**Net spin moment per atom and density of states near the Fermi level of films that contain nickel: calculated values**

The table lists 9 films that contain nickel together with their net spin moment per atom and density of states near the Fermi level. All values were calculated with PW91 in SIESTA 5.4.2. The crystal structures were relaxed beforehand with PBEsol.

| crystal | crystal structure | film | net moment per atom (μB) | DOS within 0.2 eV of the Fermi level (states/eV per atom) |
|---|---|---|---|---|
| NiPd(10-10) | R-3m | 4.6 Å | 0.543 | 1.60 |
| CoNiPt2(110) | Pmmm | 8.6 Å | 0.854 | 1.17 |
| Mn2CoNi(110) | P4/mmm | 4.0 Å | 2.179 | 1.17 |
| FeNi3(100) | Pmmn | 6.0 Å | 1.222 | 1.15 |
| NiCu(10-10) | R-3m | 5.7 Å | 0.228 | 1.04 |
| MnNi3(111) | Cu3Au type | 8.1 Å | 1.337 | 1.03 |
| FeCoNi2(110) | Pmmm | 4.0 Å | 1.496 | 1.01 |
| MnFeNiPd(110) | P4mm | 3.8 Å | 2.047 | 0.86 |
| Fe2Ni2AsP(11-20) | R-3m | 5.6 Å | 0.520 | 0.85 |

The highest density of states near the Fermi level in the table belongs to NiPd(10-10), at 1.60 states/eV per atom. The lowest belongs to Fe2Ni2AsP(11-20), at 0.85 states/eV per atom. We look for a trend between the density of states near the Fermi level and the net spin moment per atom. This table shows none. Two crystals can match in the density of states near the Fermi level and still differ in the net spin moment per atom. For Mn2CoNi(110) and FeNi3(100) the densities of states near the Fermi level are 1.17 states/eV per atom and 1.15 states/eV per atom. The net spin moments per atom are 2.179 μB and 1.222 μB.